### Calculated density of states near the Fermi level and lattice parameter c for crystals of space group Pmmn that contain nickel

For 6 crystals of space group Pmmn that contain nickel, I calculated the density of states near the Fermi level and lattice parameter c with PBE in GPAW 26.7.0, and the results are in the table below.

```
crystal  DOS within 0.2 eV of the Fermi level (states/eV per atom)  c (Å)
NbNi2Ge                                                        0.9  5.287
NiGe                                                           0.3  4.845
NiSi                                                           0.3  4.720
TaNi3                                                          0.6  4.553
NbNi3                                                          0.7  4.550
TiNi2Ge                                                        0.5  4.389
```

The density of states near the Fermi level and the lattice parameter c don't seem to be related in any clear way here. Of all the crystals here, NbNi2Ge has the largest lattice parameter c (5.287 Å) and TiNi2Ge the smallest (4.389 Å).